# Defect formation energy and outward shift of the neighbours of point defects in crystals that contain sulfur

The following table holds calculated defect formation energy and outward shift of the neighbours for 9 point defects in crystals that contain sulfur. We run all calculations with PET-OMat-S+D3(BJ) in UPET 0.3.1.

| crystal | crystal structure | defect | defect formation energy (eV) | mean outward shift of neighbours (Å) |
|---|---|---|---|---|
| Ga8Se7S | P3m1 | Ga vacancy (site 5 of 8), cell of 47 atoms | 2.55 | -0.63 |
| GaIn3Se2S2 | R3m | S-on-Ga antisite, +2.4% biaxial strain in the (0001) plane, cell of 32 atoms | 1.40 | 0.14 |
| W3MoSe6S2 | Pm | Mo-on-W antisite (site 2 of 3), cell of 24 atoms | -0.34 | 0.00 |
| WSeS | R3m | S-on-Se antisite, cell of 36 atoms | -0.61 | -0.01 |
| W2SeS3 | P3m1 | W vacancy (next to 6 S), cell of 23 atoms | 6.19 | -0.02 |
| BiSb3Te4S2 | R3m | S vacancy (next to 3 Sb), cell of 29 atoms | 1.47 | -0.06 |
| Hf2Se3S | P-3m1 | S-on-Se antisite (site 1 of 3), cell of 36 atoms | -0.55 | -0.04 |
| ZrSnSeS3 | P3m1 | S-on-Se antisite, cell of 24 atoms | -0.49 | -0.03 |
| ZrHf2Se2S4 | C2/m | Se vacancy, cell of 26 atoms | 3.01 | 0.25 |

For outward shift of the neighbours, the values run between -0.63 Å for the Ga vacancy in Ga8Se7S and 0.25 Å for the Se vacancy in ZrHf2Se2S4. Sorting by defect formation energy does not bring the outward shift of the neighbours values into any clear order.

The defect energies assume neutral defects and atoms exchanged with the pure elements.